For 16 crystals of space group P-3m1, the band gap and shortest interatomic distance were calculated with PBEsol, using the unnamed plane-wave code, and the results are collected in the following table.

```
crystal	band gap (eV)	shortest distance (Å)
Al3Pt2	0.0	2.50
W2N	0.0	2.16
La2S3	2.1	2.78
BaH2	0.0	2.26
In2O3	0.7	2.08
Na2S	1.3	2.69
MgAl2H8	4.2	1.61
Al3Pd2	0.0	2.52
Li2NiO2	3.4	1.89
Ta2N	0.0	2.15
Ba3P2	0.1	3.17
Gd2O3	3.0	2.23
CaMn2P2	0.0	2.23
Ta2C	0.0	2.18
Ca3As2	0.8	2.88
Mn3N2	0.0	1.87
```

No clear relation between the shortest interatomic distance and the band gap can be seen in this table. If Li2NiO2 is compared with Mn3N2, the values of shortest interatomic distance, 1.89 Å and 1.87 Å, are seen to be close, while those of band gap, 3.4 eV and 0.0 eV, are not.